For 14 point defects in crystals that contain silicon, the maximum gap near the Fermi level, change in volume per atom and maximum atomic spin moment were obtained from r2SCAN calculations in the unnamed code and are collected in the following table.

```
crystal,crystal structure,defect,max. gap near the Fermi level (eV),change in volume (%),max. spin moment of an atom (μB)
SiC,P3m1,"Cu-doped, cell of 70 atoms",1.202,0.4,0.59
SiO2,rutile,"Ir-doped, cell of 48 atoms",3.360,2.4,0.52
ZrSiO4,C2,25% Ga,3.298,4.8,0.41
Mg2SiO4,spinel,"As-doped, cell of 28 atoms",1.179,9.5,0.34
Si2GeN4,Imma,"C-doped, cell of 28 atoms",1.012,1.2,0.33
La2Si2O7,P2_1/m,12.5% Bi,2.918,1.7,0.29
ZnSiN2,Pna2_1,"Ag-doped, cell of 32 atoms",2.690,1.8,0.26
SnSiO4,C222_1,"Bi-doped, cell of 24 atoms",2.025,3.2,0.25
Ba3SiO5,I4/mcm,"Sb-doped, cell of 36 atoms",1.520,3.9,0.24
MgSiO3,C2/c,25% Sb,2.350,6.8,0.20
Si2GeO6,C2,12.5% Ga,5.099,1.8,0.19
ZrSiC2,P3m1,"B-doped, cell of 48 atoms",0.454,1.0,0.18
TiSiC2,Cm,"P-doped, cell of 40 atoms",0.570,2.8,0.11
Si5GeN8,I-4,"Al-doped, cell of 56 atoms",4.066,0.7,0.06
```

No clear relation between the maximum gap near the Fermi level and the maximum atomic spin moment is apparent in this table.